# Minimum optical phonon frequency, density, maximum zone-centre phonon frequency without LO shift and mean nearest-neighbour distance of crystals of space group P4/mmm

The table below lists the minimum optical phonon frequency, density, maximum zone-centre phonon frequency without LO shift and mean nearest-neighbour distance of 16 crystals of space group P4/mmm, all calculated with PET-OMat-S in UPET 0.3.1.

| crystal | min. optical phonon at Γ (cm⁻¹) | density (g/cm³) | max. phonon at Γ, no LO shift (cm⁻¹) | mean nearest-neighbour distance (Å) |
|---|---|---|---|---|
| ZnGeTe2 | -73 | 6.40 | 90.3 | 2.9416 |
| ZrPdSi2 | 20 | 6.65 | 330.9 | 2.7751 |
| Ta3AlRu2 | 76 | 13.00 | 285.4 | 2.7604 |
| Ga2TeS | -128 | 5.50 | 195.1 | 2.7600 |
| CuAg2Rh | 90 | 10.37 | 199.6 | 2.7431 |
| NaCuCl2 | -96 | 3.38 | 264.4 | 2.6672 |
| Mn2ZnPd | 133 | 7.96 | 225.4 | 2.6669 |
| Al2RhMo | 53 | 7.25 | 376.4 | 2.6627 |
| NbZn2Fe | 128 | 7.92 | 244.1 | 2.6582 |
| TaAlCu2 | 132 | 9.92 | 280.5 | 2.5941 |
| Fe3Co2Pt | 79 | 10.80 | 260.3 | 2.4938 |
| LaBi2ClO4 | 44 | 7.40 | 518.3 | 2.4500 |
| VPb2SbO6 | -73 | 8.51 | 648.8 | 2.1472 |
| ScVSn2O6 | -401 | 5.58 | 721.4 | 2.0961 |
| Ca2ScVO6 | -395 | 3.67 | 789.1 | 2.0677 |
| Ni7CuC2 | 44 | 7.94 | 725.2 | 2.0133 |

At the upper end of the range of density lies Ta3AlRu2 with 13.00 g/cm³, and at the lower end NaCuCl2 with 3.38 g/cm³. In most cases, a higher minimum optical phonon frequency goes together with a higher density. This does not hold for Mn2ZnPd compared with Ta3AlRu2. With a higher minimum optical phonon frequency, 133 cm⁻¹ versus 76 cm⁻¹, Mn2ZnPd nonetheless has a lower density, 7.96 g/cm³ versus 13.00 g/cm³. Likewise, Al2RhMo shows the higher minimum optical phonon frequency when compared with VPb2SbO6 (53 cm⁻¹ and -73 cm⁻¹, respectively), but its density is lower (7.25 g/cm³ against 8.51 g/cm³). Splitting the table into the 3 crystals that contain aluminium and the rest gives mean values of density of 10.06 g/cm³ and 7.08 g/cm³, respectively.

Imaginary phonon frequencies appear in this table with a negative sign. Any such value means that the structure is unstable in this form.